# A table of band gap and lattice parameter a for crystals of space group R-3m that contain sulfur

Calculations with PBE+D3, carried out in CP2K 2026.2, give the band gap and lattice parameter a of the 9 crystals of space group R-3m that contain sulfur listed below. The mean atomic mass follows from the chemical formula alone and is not a result of the calculations.

| crystal | band gap (eV) | a (Å) | mean atomic mass (u) |
|---|---|---|---|
| Ag2SeS | 0.00 | 3.767 | 81.69 |
| NaLuS2 | 2.35 | 3.874 | 65.52 |
| LiSbS2 | 0.98 | 3.887 | 48.21 |
| KLuS2 | 2.27 | 3.936 | 69.55 |
| Cd2SeS | 0.00 | 3.942 | 83.96 |
| CsLuS2 | 2.25 | 3.991 | 93.00 |
| ZnPb3S4 | 0.21 | 4.042 | 101.90 |
| CdPbS2 | 0.85 | 4.050 | 95.93 |
| CsLaS2 | 2.42 | 4.329 | 83.98 |

With 4.329 Å, CsLaS2 shows the largest lattice parameter a of the set, whereas Ag2SeS, at 3.767 Å, shows the smallest lattice parameter a. Where the mean atomic mass is higher, the lattice parameter a is mostly larger too. Compared with LiSbS2, Ag2SeS has the higher mean atomic mass (81.69 u against 48.21 u). Even so, its lattice parameter a is smaller: 3.767 Å against 3.887 Å.